# Computed density and minimum direct gap across crystals of space group I4/mmm

Listed are 9 crystals of space group I4/mmm together with their density and minimum direct gap. The numbers come from calculations with rev-vdW-DF2, run in CP2K.

```
crystal        density (g/cm³)  minimum direct gap (eV)
Ba2PbO4                    7.1                    1.562
Cs2SnPbBr2Cl4              3.9                    1.177
Sr2ZnP2                    3.4                    0.820
Ba2HfO4                    7.4                    3.585
Ca4P2O                     2.6                    1.480
Al2GaN3                    5.2                    3.153
Sr2ZnAs2                   4.0                    0.503
Na2HgO2                    5.9                    1.819
HgF                        9.5                    2.165
```

Of all entries, HgF has the highest density (9.5 g/cm³) and Ca4P2O has the lowest density (2.6 g/cm³). There is a general tendency for a larger minimum direct gap to go with a higher density. Do not expect it to hold for every pair. The trend does not hold for Ca4P2O compared with Sr2ZnAs2. Although Ca4P2O has the larger minimum direct gap, 1.480 eV against 0.503 eV, its density of 2.6 g/cm³ is lower than the 4.0 g/cm³ of Sr2ZnAs2.